Calculated values of lattice parameter a, bulk modulus, density and Young's modulus for 7 crystals with the rock-salt structure that contain oxygen follow. Method: LDA. Program: CP2K 2026.2. Calculations with LDA usually underestimate volumes slightly and therefore overestimate densities slightly.

| crystal | a (Å) | bulk modulus (GPa) | density (g/cm³) | Young's modulus (GPa) |
|---|---|---|---|---|
| MgO | 4.1946 | 165.3 | 3.627 | 322 |
| ZnO | 4.2301 | 204.3 | 7.141 | 195 |
| FeO | 4.1926 | 238.4 | 6.475 | 145 |
| CdO | 4.6686 | 160.0 | 8.382 | 141 |
| CuO | 4.1485 | 224.9 | 7.400 | 140 |
| SnO | 5.0036 | 111.1 | 7.142 | 76 |
| HgO | 4.7965 | 151.1 | 13.037 | 32 |

The Young's modulus is highest for MgO and lowest for HgO, at 322 GPa and 32 GPa. As a rule, the Young's modulus is lower where the density is higher. Against this, CdO has a higher density than SnO (8.382 g/cm³ against 7.142 g/cm³) but a higher Young's modulus (141 GPa against 76 GPa).